A table of gap between filled and empty levels and outward shift of the neighbours for point defects in crystals that contain scandium

We worked through 8 point defects in crystals that contain scandium in the unnamed plane-wave code, computing the gap between filled and empty levels and outward shift of the neighbours of each with LDA, and the results went into the table below.

| crystal | crystal structure | defect | gap between filled and empty levels (eV) | mean outward shift of neighbours (Å) |
|---|---|---|---|---|
| ScAlGaInO6 | R3 | Al-on-In antisite, cell of 40 atoms | 3.508 | −0.16 |
| Sc3InN4 | Pm-3m | In-on-Sc antisite, cell of 32 atoms | 0.365 | 0.05 |
| ScAlN2 | P3m1 | Sc vacancy, cell of 35 atoms | 0.312 | 0.00 |
| Y2ScAlN4 | R-3m | Y-on-Sc antisite, cell of 32 atoms | 0.105 | 0.06 |
| Sc3Al3GaIn4BN12 | P3 | In vacancy (site 3 of 4), cell of 23 atoms | 0.100 | 0.01 |
| Sc3AlN4 | Cmmm | Al vacancy, cell of 31 atoms | 0.000 | 0.19 |
| Sc2InN3 | P-3m1 | N vacancy (next to 6 Sc), +3% biaxial strain in the (0001) plane, cell of 23 atoms | 0.000 | 0.08 |
| ScZnInO4 | R3m | Sc vacancy, cell of 27 atoms | 0.000 | 0.17 |

When we lined up gap between filled and empty levels against outward shift of the neighbours, the crystals with a larger gap between filled and empty levels mostly had a smaller outward shift of the neighbours, though not in every case. An exception we marked was the In-on-Sc antisite in Sc3InN4. Its gap between filled and empty levels of 0.365 eV was larger than the 0.312 eV of the Sc vacancy in ScAlN2, but its outward shift of the neighbours of 0.05 Å came out larger than the 0.00 Å of the Sc vacancy in ScAlN2.